## Calculated maximum gap near the Fermi level, change in volume per atom and distance to the site's neighbours of point defects in crystals that contain strontium

This table summarizes maximum gap near the Fermi level, change in volume per atom and distance to the site's neighbours of 18 point defects in crystals that contain strontium, as computed at the PBE level with VASP 6.6.1.

| crystal | crystal structure | defect | max. gap near the Fermi level (eV) | change in volume (%) | mean distance to neighbours (Å) |
|---|---|---|---|---|---|
| SrMgF4 | Cmc2_1 | Na-doped, cell of 24 atoms | 6.720 | 2.6 | 2.2481 |
| Sr2ZrHfO6 | I4/m | K-doped, cell of 40 atoms | 3.839 | 0.7 | 2.9162 |
| SrMoO4 | I4_1/a | V-doped, cell of 24 atoms | 3.382 | -0.6 | 1.7330 |
| Ba2SrZr3O9 | P-3m1 | La-doped, cell of 30 atoms | 3.261 | -0.4 | 2.9517 |
| Sr2HfTiO6 | I4/m | F-doped, cell of 30 atoms | 2.900 | 1.1 | 2.1976 |
| SrLi4S2Br2 | P4/mmm | Ag-doped, cell of 36 atoms | 2.652 | 1.0 | 2.3713 |
| Sr2CaO3 | P-3m1 | 8.33% N, −2.4% biaxial strain in the (0001) plane | 2.375 | 0.7 | 2.5349 |
| Sr2TiSnO6 | I4/m | Sb-doped, cell of 40 atoms | 1.943 | 0.7 | 2.0981 |
| Ba3Na2SrLi2H12 | P-4m2 | Mg-doped, cell of 40 atoms | 1.819 | 2.1 | 1.9340 |
| BaSrTi2O6 | Cm | 4.17% N | 1.400 | 0.4 | 2.0165 |
| SrZrNb2O8 | C2 | 12.5% As | 0.998 | 16.1 | 2.4080 |
| Sr3Ti2O7 | I4/mmm | 14.3% N | 0.883 | 1.4 | 2.0188 |
| Sr3AlAs3 | Cmce | Si-doped, cell of 28 atoms | 0.817 | -0.5 | 2.4578 |
| SrCu2O2 | I4_1/amd | 25% F | 0.681 | 9.1 | 2.5228 |
| SrMg2N2 | P-3m1 | 5.56% Sb | 0.663 | 2.1 | 2.2877 |
| Sr2ZnP2 | Ibam | Si-doped, cell of 30 atoms | 0.389 | 0.8 | 2.4957 |
| Sr2TlAsI2 | P-6m2 | In-doped, +0.75% biaxial strain in the (0001) plane, cell of 24 atoms | 0.344 | -0.1 | 3.5362 |
| K5Sr2As3 | I4/mmm | Te-doped, cell of 30 atoms | 0.296 | 2.1 | 3.8267 |

The largest change in volume per atom in the table belongs to SrZrNb2O8 with 12.5% As (16.1 %), the smallest to V-doped SrMoO4 (-0.6 %). We see no systematic dependence of maximum gap near the Fermi level on change in volume per atom here. A mean change in volume per atom of 5.5 % is found for the 3 crystals that contain zirconium. The remaining crystals average 1.5 %.